### Crystals of space group R32 that contain oxygen: minimum direct gap, lattice parameter a and minimum optical phonon frequency

For 7 crystals of space group R32 that contain oxygen, the minimum direct gap, lattice parameter a and minimum optical phonon frequency listed here come from calculations with r2SCAN, carried out in the unnamed code.

| crystal | minimum direct gap (eV) | a (Å) | min. optical phonon at Γ (cm⁻¹) |
|---|---|---|---|
| LaIn2BiO6 | 2.428 | 5.870 | −136.15 |
| KLiTa2O6 | 3.047 | 5.503 | −164.05 |
| LaLuIn2O6 | 3.384 | 5.798 | −162.40 |
| BaHfAl2O6 | 3.823 | 5.339 | −239.74 |
| SrHfAl2O6 | 4.376 | 5.255 | −229.85 |
| YScO3 | 4.988 | 5.574 | 166.65 |
| CsBe2BO3F2 | 6.692 | 4.459 | 69.70 |

LaIn2BiO6 has the smallest minimum direct gap in the table (2.428 eV), and CsBe2BO3F2 the largest (6.692 eV). As a rule, crystals with a larger lattice parameter a here have a smaller minimum direct gap, though the pattern is not without exceptions. YScO3 and BaHfAl2O6 go against the tendency: YScO3 has the larger lattice parameter a of the two (5.574 Å against 5.339 Å), while its minimum direct gap is larger (4.988 eV against 3.823 eV).

Any negative value among the phonon frequencies in the table should be read as an imaginary frequency. Such a frequency signals that the structure cannot remain stable in the form shown.